## Computed values of minimum direct gap, ionisation energy and electron affinity for films that contain aluminium

For 10 films that contain aluminium, the minimum direct gap, ionisation energy and electron affinity were calculated with r2SCAN, using GPAW 26.7.0. The results are given in the table below. Prior to the calculations, each crystal structure had been relaxed with PBE.

```
crystal           crystal structure    film  minimum direct gap (eV)  ionisation energy (eV)  electron affinity (eV)
RbAlF4(100)                  P4/mbm   5.2 Å                      6.7                   7.878                    1.17
AlGa2N3(010)                   Imm2   9.5 Å                      2.6                   6.116                    3.69
Al2GaAsP2(11-20)               P3m1   3.9 Å                      2.5                   6.020                    3.65
AlGa5N6(10-10)                 P31m   9.6 Å                      2.4                   6.168                    3.78
Al2Ga2InAs5(010)                 Cm   4.1 Å                      2.1                   5.638                    3.57
AlAs(110)               zinc blende   8.1 Å                      2.0                   5.667                    4.16
AlGa2As2P(100)                 Imm2   8.0 Å                      1.6                   5.509                    4.05
AlGa5As6(010)                    Cm  12.2 Å                      1.4                   5.297                    4.02
Al4GaP5(100)                    I-4  13.1 Å                      1.3                   5.792                    4.68
GaAlAs2(11-20)                  R3m   6.1 Å                      0.8                   5.464                    4.86
```

The minimum direct gap ranges from 0.8 eV for GaAlAs2(11-20) to 6.7 eV for RbAlF4(100). On the whole, a larger minimum direct gap goes together with a smaller electron affinity in this table. The tendency does not hold for every pair. For AlGa2N3(010), the minimum direct gap is larger than for Al2Ga2InAs5(010) (2.6 eV and 2.1 eV), but the electron affinity is larger (3.69 eV and 3.57 eV). Similarly, AlAs(110) and AlGa5As6(010) do not conform. The minimum direct gap of AlAs(110), 2.0 eV, is larger than the 1.4 eV of AlGa5As6(010). Even so, the electron affinity of AlAs(110) (4.16 eV) is larger than that of AlGa5As6(010) (4.02 eV). Averaged over the 6 crystals that contain arsenic, the minimum direct gap is 1.7 eV. For the remaining crystals the mean is 3.2 eV.